## Ionisation energy, electron affinity and minimum direct gap of films with (110) faces, calculated

Scope: 7 films with (110) faces. Quantities: ionisation energy, electron affinity and minimum direct gap. All were calculated with LDA in GPAW. Structures were not relaxed in these runs. They had been relaxed earlier with rev-vdW-DF2.

| crystal | film | ionisation energy (eV) | electron affinity (eV) | minimum direct gap (eV) |
|---|---|---|---|---|
| PbS(110) | 8 Å, Pb at the surface | 4.9 | 3.683 | 1.294 |
| SnPb2Se3(110) | 13 Å, Sn at the surface | 5.2 | 4.492 | 0.744 |
| GePbS2(110) | 8 Å, Ge at the surface | 5.5 | 4.773 | 0.833 |
| ZnPbS2(110) | 8 Å, Zn at the surface | 5.8 | 5.425 | 0.737 |
| PbSnS2(110) | 12 Å, Pb at the surface | 4.4 | 3.493 | 0.926 |
| GePb2Se3(110) | 13 Å, Ge at the surface | 5.5 | 4.990 | 0.474 |
| PbSe(110) | 13 Å, Pb at the surface | 5.0 | 4.188 | 0.789 |

The minimum direct gap ranges from 0.474 eV for GePb2Se3(110) to 1.294 eV for PbS(110). In most cases, a larger electron affinity goes with a smaller minimum direct gap. The trend fails for PbS(110) and PbSnS2(110). Of the two, PbS(110) has the larger electron affinity, at 3.683 eV against 3.493 eV. Yet its minimum direct gap of 1.294 eV is larger than the 0.926 eV of PbSnS2(110).